# Data on crystals of four elements: mean nearest-neighbour distance and band gap

This table collects calculated mean nearest-neighbour distance and band gap for 12 crystals of four elements, obtained with r2SCAN as implemented in VASP 6.6.1. No calculation is needed for the mean atomic mass, which is determined by the formula.

| crystal | mean atomic mass (u) | mean nearest-neighbour distance (Å) | band gap (eV) |
|---|---|---|---|
| Mg2VInO6 (Cc) | 31.0 | 1.90 | 2.421 |
| V2IrRuO6 (R3) | 49.1 | 1.98 | 0.000 |
| Cs3RbAs4O8 (Pm) | 57.0 | 2.05 | 4.238 |
| Ti4WC2N3 (R3m) | 44.1 | 2.13 | 0.000 |
| HfTaNb2C4 (R3m) | 74.2 | 2.25 | 0.000 |
| Mg2AlAgS4 (I-42m) | 39.0 | 2.34 | 2.948 |
| SrBiAsS6 (P312) | 62.7 | 2.47 | 0.244 |
| Fe3Co4Ni2Sn3 (P-3m1) | 73.1 | 2.55 | 0.000 |
| Cd5TeSe3S (Pm) | 95.9 | 2.64 | 0.686 |
| CdAg2SiTe4 (Ama2) | 108.3 | 2.65 | 0.000 |
| Ge2BiSb3S8 (C222) | 69.7 | 2.70 | 0.000 |
| Sr2Au3PdGe4 (C222) | 116.3 | 2.74 | 0.000 |

Among these crystals, the largest mean nearest-neighbour distance belongs to Sr2Au3PdGe4, at 2.74 Å, and the smallest to Mg2VInO6, at 1.90 Å. Crystals with a higher mean atomic mass mostly have a larger mean nearest-neighbour distance as well. One case against the tendency: Cs3RbAs4O8, with a higher mean atomic mass than Mg2AlAgS4 (57.0 u against 39.0 u), has a mean nearest-neighbour distance of 2.05 Å, which is smaller than the 2.34 Å of Mg2AlAgS4. In the data for HfTaNb2C4 and SrBiAsS6, too, the tendency does not hold. The mean atomic mass is higher for HfTaNb2C4 (74.2 u) than for SrBiAsS6 (62.7 u), yet the mean nearest-neighbour distance of HfTaNb2C4 is smaller, with 2.25 Å against 2.47 Å.